**Data brief: density and density of states near the Fermi level of crystals of space group P-62m**

This brief covers 11 crystals of space group P-62m. For each, it gives density and density of states near the Fermi level. The values come from PBEsol calculations run in CP2K 2026.2.

| crystal | density (g/cm³) | DOS within 0.2 eV of the Fermi level (states/eV per atom) |
|---|---|---|
| K2LiF6 | 2.59 | 1.845 |
| Sc6CoTe2 | 5.14 | 1.238 |
| Sc6GaTe2 | 5.02 | 1.180 |
| Zr3Ti3SiGe2 | 6.14 | 0.624 |
| ScIrSb | 10.42 | 0.573 |
| NbCrSi | 6.98 | 0.533 |
| Zr3Al3NiCu2 | 6.18 | 0.530 |
| Zr3Al3Cu2Pt | 7.43 | 0.500 |
| ZrRuSi | 7.73 | 0.444 |
| LaPtSn | 10.47 | 0.295 |
| LuAgSi | 9.30 | 0.152 |

The density of states near the Fermi level and the density tend to move in opposite directions. Crystals with a higher density of states near the Fermi level mostly have a lower density. Not every pair fits. For ScIrSb, the density of states near the Fermi level is 0.573 states/eV per atom, higher than the 0.500 states/eV per atom of Zr3Al3Cu2Pt. Its density of 10.42 g/cm³ is higher than the 7.43 g/cm³ of Zr3Al3Cu2Pt.